**Calculated values of elastic constant C44, lattice parameter a and elastic constant C11 for a set of crystals of space group P4mm that contain nickel**

For this table we calculated the elastic constant C44, lattice parameter a and elastic constant C11 of 13 crystals of space group P4mm that contain nickel, using PET-OMat-S as implemented in UPET.

\begin{tabular}{lrrr}
\hline
crystal & C44 (GPa) & a (Å) & C11 (GPa) \\
\hline
CoNi2PtSi8 & 44.0 & 3.86 & 215.78 \\
FeCoNi2Si8 & 60.8 & 3.79 & 218.86 \\
MnFe2Ni5Pd4 & 111.0 & 3.77 & 197.84 \\
NiPdSi2 & 86.0 & 3.24 & 176.11 \\
Ti2Al3NiRu4 & 85.3 & 3.05 & 324.77 \\
Co2NiPt & 120.3 & 2.98 & 153.04 \\
TiAlNiCu & 90.2 & 2.84 & 137.04 \\
NbAlCoNi & 113.5 & 2.78 & 267.87 \\
MnFe2Ni5Pt2 & 101.6 & 2.65 & 297.10 \\
FeCoNi2 & 97.7 & 2.48 & 323.68 \\
MnCo2Ni & 131.9 & 2.47 & 247.88 \\
MnFe2Ni & 139.4 & 2.47 & 267.12 \\
MnFeCoNi & 143.6 & 2.46 & 246.39 \\
\hline
\end{tabular}

There is a general trend in the table for the lattice parameter a to be smaller where the elastic constant C44 is higher. The trend does not hold for Co2NiPt and FeCoNi2. Co2NiPt has a higher elastic constant C44 than FeCoNi2 (120.3 GPa and 97.7 GPa). Its lattice parameter a of 2.98 Å is still larger than the 2.48 Å of FeCoNi2. Of all entries, MnFeCoNi has the smallest lattice parameter a and CoNi2PtSi8 the largest, at 2.46 Å and 3.86 Å respectively.